**Survey of maximum zone-centre phonon frequency without LO shift and product of resistivity and mean free path across crystals that contain tantalum**

The table below gives the maximum zone-centre phonon frequency without LO shift and product of resistivity and mean free path of 9 crystals that contain tantalum, calculated with PBEsol in the unnamed plane-wave code.

```
crystal,structure,"max. phonon at Γ, no LO shift (cm⁻¹)",resistivity × mean free path (×10⁻¹⁶ Ω m²)
TaNbMo2,Cmmm,240.7,6.9
TaAl2Ru,I4/mmm,336.6,7.1
TaSiC2,P-6m2,782.6,8.8
TaAgW2,Cmm2,201.7,9.6
TiTaSiC3,Imm2,734.8,11.6
TaWGe,P3m1,251.1,13.4
Ta2NbCN2,P3m1,680.6,13.8
TaVGe,P3m1,298.1,14.3
TaReMoP3,P-6,432.6,25.6
```

The product of resistivity and mean free path and the maximum zone-centre phonon frequency without LO shift do not appear to be related in any consistent way here. At 25.6 ×10⁻¹⁶ Ω m², the product of resistivity and mean free path of TaReMoP3 exceeds that of every other entry, and at 6.9 ×10⁻¹⁶ Ω m², the product of resistivity and mean free path of TaNbMo2 is below all the rest.